**Crystals of four elements: mean nearest-neighbour distance and formation energy**

The table contains 14 crystals of four elements together with their mean nearest-neighbour distance and formation energy, which were calculated with LDA in VASP 6.6.1. The mean atomic mass in the table was not a result of the calculations but followed directly from the formula of each crystal.

```
crystal              mean nearest-neighbour distance (Å)  formation energy (eV/atom)  mean atomic mass (u)
BaZrAl2O6 (R32)                                    1.981                      -3.319                 37.85
Rb2KNb3O9 (P3m1)                                   2.078                      -2.905                 42.18
Sr2ZrRuO6 (P4/mcc)                                 2.098                      -2.946                 46.35
TaNbCu2O6 (R32)                                    1.944                      -2.311                 49.69
Al8Ni6CuPt (Pmmm)                                  2.471                      -0.689                 51.66
BaLaZr2O6 (Fm-3m)                                  2.236                      -3.583                 55.47
Zr2Hf2Ti3N7 (R3m)                                  2.170                      -2.157                 55.79
Lu2GaInO6 (P-6m2)                                  2.033                      -2.976                 63.05
ZrTi2Pb3O9 (Pmm2)                                  2.012                      -2.721                 63.50
Al3Sb3As5P (P3m1)                                  2.512                      -0.041                 70.98
W2MoSi5Ge (C2)                                     2.552                      -0.354                 75.19
In8CoCuPd2 (I4/mmm)                                2.643                      -0.237                104.49
NbCuPtRu (P4mm)                                    2.625                      -0.260                113.15
YInAg2Au2 (Imm2)                                   2.851                      -0.412                135.57
```

I found that a higher mean atomic mass usually went together with a larger mean nearest-neighbour distance. The trend was broken by ZrTi2Pb3O9 and Al8Ni6CuPt: although the mean atomic mass of ZrTi2Pb3O9 (63.50 u) was higher than that of Al8Ni6CuPt (51.66 u), its mean nearest-neighbour distance (2.012 Å) was smaller than that of Al8Ni6CuPt (2.471 Å). A second departure from the tendency appeared for TaNbCu2O6 against Rb2KNb3O9. The higher mean atomic mass belonged to TaNbCu2O6 (49.69 u, compared with 42.18 u for Rb2KNb3O9), but the mean nearest-neighbour distance we calculated for TaNbCu2O6 (1.944 Å) is smaller than that for Rb2KNb3O9 (2.078 Å). At the top end, the mean nearest-neighbour distance of YInAg2Au2 was 2.851 Å. At the bottom end was TaNbCu2O6, with a mean nearest-neighbour distance of 1.944 Å.